Mean nearest-neighbour distance, density and lattice parameter c of crystals of space group P4mm that contain fluorine

For 15 crystals of space group P4mm that contain fluorine, the mean nearest-neighbour distance, density and lattice parameter c were calculated with PET-MAD-S 1.6 in UPET. The results are listed in the table below.

| crystal | mean nearest-neighbour distance (Å) | density (g/cm³) | c (Å) |
|---|---|---|---|
| SnPbCl2F2 | 2.68 | 6.008 | 7.28 |
| Pb2BrClF2 | 2.74 | 7.275 | 7.53 |
| SnPbI2F2 | 2.80 | 6.448 | 9.11 |
| CsTlBrF | 2.85 | 5.005 | 7.19 |
| BaSrZn2N2F2 | 2.29 | 5.776 | 8.69 |
| La2AsClF2 | 2.70 | 5.788 | 6.94 |
| Zr2Ge2PF | 2.61 | 6.148 | 7.82 |
| BaSrCu2S2F2 | 2.45 | 5.285 | 8.91 |
| SnPbBr2F2 | 2.73 | 6.575 | 7.74 |
| Ba2BrClF2 | 2.88 | 4.826 | 7.42 |
| Ba2IBrF2 | 2.94 | 5.178 | 8.01 |
| Ba2Zr2N3F3 | 2.24 | 5.536 | 8.91 |
| Ba2Cd2BiAsF2 | 2.75 | 6.765 | 9.88 |
| La2SbClF2 | 2.74 | 5.888 | 7.12 |
| La2BiClF2 | 2.75 | 6.821 | 7.21 |

No crystal in the table exceeds the mean nearest-neighbour distance of Ba2IBrF2, which is 2.94 Å, and none falls below that of Ba2Zr2N3F3, which is 2.24 Å. The table shows no clear relation between lattice parameter c and mean nearest-neighbour distance. The members of the series La2AsClF2 2.70 Å, La2SbClF2 2.74 Å, La2BiClF2 2.75 Å differ in a single element, taken from successive periods of one group. The mean nearest-neighbour distance grows from each member to the next.